Net spin moments per atom across crystals that contain selenium

The table below covers 14 crystals that contain selenium. The net spin moments per atom in it were calculated with PBE, using SIESTA. The mean atomic mass isn't something we calculated. It follows directly from the formula.

\begin{tabular}{lrrr}
\hline
crystal & structure & net moment per atom (μB) & mean atomic mass (u) \\
\hline
MnHgSe2 & Cm & 0.000 & 103 \\
Mn2TeSe & P4/mmm & 0.000 & 79 \\
Mn2TeSe & P-6m2 & 0.000 & 79 \\
SrCo2SeC & I4mm & 0.000 & 59 \\
MnSe & NiAs type & 0.000 & 67 \\
Na2NiH4Se2O10 & P-1 & 0.105 & 22 \\
CaNi2Se4 & spinel & 0.252 & 68 \\
Ga2NiSe4 & I-42m & 0.278 & 73 \\
FeCo2Se4 & C2/m & 0.366 & 70 \\
BaCoSnSe4 & I-4 & 0.429 & 90 \\
KNaCo4Se4 & C2/m & 0.453 & 61 \\
KFeSe2 & C2/c & 0.750 & 63 \\
CrAgSe2 & R3m & 0.750 & 79 \\
Mn3HgSeS3 & Pm & 1.875 & 68 \\
\hline
\end{tabular}

Compare MnSe and Mn3HgSeS3. Their mean atomic mass is nearly the same, 67 u and 68 u, but their net spin moment per atom differs clearly, 0.000 μB against 1.875 μB. For mean atomic mass and net spin moment per atom, there's no clear pattern across the table.